Mean nearest-neighbour distance and minimum direct gap for a set of crystals of four elements

Calculations with revTPSS, performed in VASP 6.6.1, yield the mean nearest-neighbour distance and minimum direct gap of the 10 crystals of four elements listed below.

| crystal | structure | mean nearest-neighbour distance (Å) | minimum direct gap (eV) |
|---|---|---|---|
| BaHfAl2O6 | I-42m | 2.0192 | 3.38 |
| TaAlPb2O6 | P4/mmm | 2.0908 | 1.41 |
| Sr2CdWO6 | Fm-3m | 2.1521 | 3.03 |
| CaMoPb2O6 | Fm-3m | 2.1562 | 1.77 |
| Sr2ScNbO6 | I4/m | 2.1430 | 3.03 |
| Li2TaNbO6 | R-3 | 1.9937 | 2.84 |
| LaLu2YO6 | Pm | 2.2138 | 3.57 |
| Pb4TeSeS2 | P2/m | 3.0139 | 0.23 |
| Sr3Zr2HfO9 | P4/mmm | 2.2395 | 3.80 |
| BaZr2PbO6 | I4mm | 2.1911 | 3.46 |

Of all crystals listed, Sr3Zr2HfO9 has the largest minimum direct gap (3.80 eV) and Pb4TeSeS2 the smallest (0.23 eV). For the crystals in the table, the mean nearest-neighbour distance does not follow the minimum direct gap in any evident way.